The outward shift of the neighbours and defect formation energy of hafnium vacancies in crystals that contain tellurium compared

The outward shift of the neighbours and defect formation energy of 9 hafnium vacancies in crystals that contain tellurium were calculated with PBE+D3(BJ) in the unnamed plane-wave code, and the results are collected in the following table.

```
crystal         crystal structure                                                defect  mean outward shift of neighbours (Å)  defect formation energy (eV)
ZrHf2Te3Se3                  P3m1            Hf vacancy (site 2 of 2), cell of 35 atoms                                  0.07                           4.7
ZrHfTe2Se2                   P3m1                          Hf vacancy, cell of 23 atoms                                  0.06                           4.8
Hf2TeSe2S                    P3m1  Hf vacancy (next to 3 Se and 3 Te), cell of 23 atoms                                  0.06                           4.8
Hf3Sn3Te4Se2S6                 P3                          Hf vacancy, cell of 35 atoms                                  0.05                           5.0
HfTe2                   CdI2 type                          Hf vacancy, cell of 26 atoms                                 -0.02                           4.1
ZrHfTe2S2                    P3m1                          Hf vacancy, cell of 23 atoms                                 -0.06                           4.7
HfTaTeSe3                      Pm  Hf vacancy (next to 3 Se and 3 Te), cell of 23 atoms                                 -0.09                           3.8
HfTiTe4                     P-3m1                          Hf vacancy, cell of 23 atoms                                 -0.10                           4.2
HfTe5                        Cmcm                          Hf vacancy, cell of 35 atoms                                 -0.15                           1.6
```

Of all the crystals in the table, the Hf vacancy in ZrHf2Te3Se3 has the largest outward shift of the neighbours, 0.07 Å, and the Hf vacancy in HfTe5 the smallest, -0.15 Å. There is a general tendency for the defect formation energy to be higher in crystals whose outward shift of the neighbours is larger, even if not every pair follows it. The Hf vacancy in ZrHf2Te3Se3 and the Hf vacancy in Hf3Sn3Te4Se2S6 go against this tendency. The Hf vacancy in ZrHf2Te3Se3 has the larger outward shift of the neighbours (0.07 Å against 0.05 Å), yet its defect formation energy is lower: 4.7 eV against 5.0 eV. Averaging the outward shift of the neighbours over the 5 crystals that contain selenium gives 0.03 Å, compared with -0.08 Å for the rest. All defects considered here are neutral, and their energies are given for atoms exchanged with the pure elements.